### Crystals of space group P-3m1 that contain gold: calculated lattice parameter a and density

The lattice parameter a and density given below for 7 crystals of space group P-3m1 that contain gold come from calculations with r2SCAN+SOC in the unnamed code. The mean atomic mass needs no calculation, as it follows from the formula alone.

| crystal | a (Å) | density (g/cm³) | mean atomic mass (u) |
|---|---|---|---|
| AuPdSn2 | 4.1704 | 10.59 | 135.2 |
| In2AuSb3 | 4.2481 | 8.22 | 132.0 |
| CuAuSn2 | 4.2521 | 10.06 | 124.5 |
| RbLi2Au3 | 4.4657 | 8.41 | 115.0 |
| InAuSn2 | 4.4859 | 8.69 | 137.3 |
| In3Au2 | 4.5510 | 10.65 | 147.7 |
| Rb2LiAu3 | 4.6239 | 6.63 | 128.1 |

No consistent trend links the lattice parameter a to the density in these data.